Films that contain aluminium: band gap and electron affinity

Band gap and electron affinity of 10 films that contain aluminium, from PBE0@PBE calculations in GPAW 26.7.0. The structures used had been relaxed with PBEsol.

| crystal | crystal structure | film | band gap (eV) | electron affinity (eV) |
|---|---|---|---|---|
| CaLiAlF6(11-20) | P312 | 10.0 Å | 9.249 | 1.5 |
| Al2O3(0001) | R-3c | 10.8 Å | 7.282 | 1.0 |
| LiAlO2(001) | P4_12_12 | 7.8 Å | 6.221 | 1.8 |
| YAlN2(11-20) | P3m1 | 6.9 Å | 3.577 | 1.5 |
| GaAlN2(11-20) | P3m1 | 4.7 Å | 3.571 | 3.1 |
| AlN(110) | rock salt | 22.9 Å | 3.198 | 2.7 |
| Al2S3(0001) | R-3c | 10.9 Å | 2.935 | 5.1 |
| Al2GaP2N(100) | Imm2 | 7.2 Å | 2.240 | 3.9 |
| AlGa2AsP2(11-20) | P3m1 | 9.8 Å | 2.149 | 3.9 |
| Al2GaIn3As3P3(010) | Cm | 6.1 Å | 1.697 | 4.2 |

Crystals with a larger electron affinity mostly have a smaller band gap. For Al2S3(0001) the electron affinity is larger than for AlGa2AsP2(11-20) (5.1 eV, 3.9 eV), but the band gap is larger (2.935 eV, 2.149 eV). Of all entries, Al2S3(0001) has the largest electron affinity and Al2O3(0001) the smallest electron affinity, with 5.1 eV and 1.0 eV.